### Calculated mean nearest-neighbour distance, density of states near the Fermi level and density for crystals of space group P4mm

Using VASP and the PBE+D3(BJ) method, we computed the mean nearest-neighbour distance, density of states near the Fermi level and density for 8 crystals of space group P4mm, and the table gathers them in one place.

```
crystal    mean nearest-neighbour distance (Å)  DOS within 0.2 eV of the Fermi level (states/eV per atom)  density (g/cm³)
CuSbCl2F2                                2.300                                                      0.124             4.57
CuSbBr2F2                                2.370                                                      0.117             5.38
CuSbI2F2                                 2.431                                                      0.097             5.90
AgSbBr2F2                                2.482                                                      0.090             5.60
AuSbBr2F2                                2.512                                                      0.143             6.67
Zn2HgAsP                                 2.524                                                      0.388             6.93
Ta4SeS                                   2.636                                                      0.514            13.45
In4Au3Sn                                 2.988                                                      0.428            11.06
```

The density of states near the Fermi level ranges from 0.090 states/eV per atom for AgSbBr2F2 up to 0.514 states/eV per atom for Ta4SeS. As a rule of thumb, the density of states near the Fermi level follows the density here. A crystal whose density is higher mostly has a density of states near the Fermi level that is higher. Compare CuSbI2F2 and CuSbCl2F2: the density is higher for CuSbI2F2 (5.90 g/cm³, against 4.57 g/cm³), while the density of states near the Fermi level is lower (0.097 states/eV per atom, against 0.124 states/eV per atom). Consider CuSbCl2F2 0.124 states/eV per atom, CuSbBr2F2 0.117 states/eV per atom, CuSbI2F2 0.097 states/eV per atom. As one element is replaced by the next heavier member of its group, the density of states near the Fermi level decreases each time. On average, the density of states near the Fermi level is 0.114 states/eV per atom for the 5 crystals that contain fluorine and 0.443 states/eV per atom for the remaining ones.